The table below gathers 19 crystals of space group Pmmm and gives their Young's modulus, longitudinal speed of sound, maximum zone-centre phonon frequency without LO shift and Poisson's ratio, all calculated with PET-OMAD-S in UPET 0.3.1.

| crystal | Young's modulus (GPa) | longitudinal speed of sound (km/s) | max. phonon at Γ, no LO shift (cm⁻¹) | Poisson's ratio |
|---|---|---|---|---|
| Hf3TiC4 | 395.4 | 6.3 | 695.6 | 0.2183 |
| Ta3VC4 | 423.0 | 6.4 | 739.1 | 0.2656 |
| Ta3NbC4 | 384.1 | 6.2 | 661.2 | 0.2858 |
| LiYInP2 | 78.5 | 4.6 | 407.4 | 0.2978 |
| V2SiGe | 190.6 | 6.5 | 391.1 | 0.3107 |
| ZrMoSi2 | 182.1 | 6.3 | 431.2 | 0.3112 |
| AlGaCu | 94.5 | 4.9 | 332.7 | 0.3202 |
| ZrWSi2 | 179.9 | 5.4 | 432.4 | 0.3217 |
| LiYAuP2 | 99.2 | 4.5 | 458.3 | 0.3232 |
| Zn2PdPt | 171.8 | 4.4 | 204.7 | 0.3291 |
| ZnGaCu | 90.5 | 4.3 | 262.4 | 0.3304 |
| Ti7TaSi8 | 135.0 | 6.2 | 389.0 | 0.3352 |
| Ti2NbVSi4 | 135.5 | 6.5 | 409.2 | 0.3502 |
| ZrTi3Si4 | 111.3 | 6.1 | 374.3 | 0.3540 |
| In3Ag12Au | 79.8 | 3.6 | 161.2 | 0.3712 |
| CsPbI2Cl | 12.1 | 2.1 | 119.3 | 0.3790 |
| TiTaMo2 | 125.6 | 4.8 | 287.7 | 0.3907 |
| TiTaW2 | 133.0 | 4.2 | 282.5 | 0.3930 |
| TiTaNb2 | 57.1 | 4.1 | 217.1 | 0.4325 |

CsPbI2Cl has the lowest maximum zone-centre phonon frequency without LO shift in the table (119.3 cm⁻¹), and Ta3VC4 the highest (739.1 cm⁻¹). There is a general trend linking the two properties. Crystals whose maximum zone-centre phonon frequency without LO shift is higher mostly have a Poisson's ratio that is lower. The trend does not always hold. Ti2NbVSi4 has a higher maximum zone-centre phonon frequency without LO shift than AlGaCu (409.2 cm⁻¹ against 332.7 cm⁻¹), yet its Poisson's ratio is higher: 0.3502 compared with 0.3202.